The table below contains 11 point defects in crystals that contain nitrogen. For each of them it gives the maximum atomic spin moment and maximum gap near the Fermi level, which were calculated with LDA using SIESTA 5.4.2. Before these calculations, all structures were relaxed with a different method, PBE.

```json
[
  {"crystal": "NiN2O6", "crystal structure": "Pa-3", "defect": "Si-doped, cell of 36 atoms", "max. spin moment of an atom (μB)": 1.523, "max. gap near the Fermi level (eV)": 0.457},
  {"crystal": "AlGa4InN6", "crystal structure": "P3m1", "defect": "Ga vacancy (site 1 of 4), cell of 35 atoms", "max. spin moment of an atom (μB)": 0.684, "max. gap near the Fermi level (eV)": 0.459},
  {"crystal": "Ge3N4", "crystal structure": "P31c", "defect": "C-doped, cell of 28 atoms", "max. spin moment of an atom (μB)": 0.569, "max. gap near the Fermi level (eV)": 0.670},
  {"crystal": "Sc3Al2InN6", "crystal structure": "P3m1", "defect": "Fe-doped, cell of 36 atoms", "max. spin moment of an atom (μB)": 3.703, "max. gap near the Fermi level (eV)": 1.005},
  {"crystal": "KLiHfN2", "crystal structure": "P-4m2", "defect": "Hf vacancy, cell of 29 atoms", "max. spin moment of an atom (μB)": 0.517, "max. gap near the Fermi level (eV)": 1.734},
  {"crystal": "Al2InN3", "crystal structure": "Cmc2_1", "defect": "Hg-doped, cell of 36 atoms", "max. spin moment of an atom (μB)": 0.328, "max. gap near the Fermi level (eV)": 1.864},
  {"crystal": "Mg2SiSnN4", "crystal structure": "I-4", "defect": "B-doped, cell of 32 atoms", "max. spin moment of an atom (μB)": 0.174, "max. gap near the Fermi level (eV)": 1.976},
  {"crystal": "Al5GaN6", "crystal structure": "R3", "defect": "Pb-doped, cell of 48 atoms", "max. spin moment of an atom (μB)": 0.167, "max. gap near the Fermi level (eV)": 2.085},
  {"crystal": "Al3InN4", "crystal structure": "P-43m", "defect": "Cd-doped, cell of 32 atoms", "max. spin moment of an atom (μB)": 0.134, "max. gap near the Fermi level (eV)": 2.326},
  {"crystal": "BN", "crystal structure": "wurtzite", "defect": "H interstitial, +2.4% biaxial strain in the (0001) plane, cell of 49 atoms", "max. spin moment of an atom (μB)": 0.317, "max. gap near the Fermi level (eV)": 2.894},
  {"crystal": "Si3N4", "crystal structure": "I-43d", "defect": "In-doped, cell of 28 atoms", "max. spin moment of an atom (μB)": 0.107, "max. gap near the Fermi level (eV)": 3.526}
]
```

Crystals with a larger maximum gap near the Fermi level mostly have a smaller maximum atomic spin moment, though not in every case. Fe-doped Sc3Al2InN6 and the Ga vacancy in AlGa4InN6 go against this tendency. The maximum gap near the Fermi level of Fe-doped Sc3Al2InN6 (1.005 eV) is larger than that of the Ga vacancy in AlGa4InN6 (0.459 eV), yet its maximum atomic spin moment (3.703 μB) is larger than the maximum atomic spin moment of the Ga vacancy in AlGa4InN6 (0.684 μB). The maximum atomic spin moment ranges from 0.107 μB for In-doped Si3N4 to 3.703 μB for Fe-doped Sc3Al2InN6.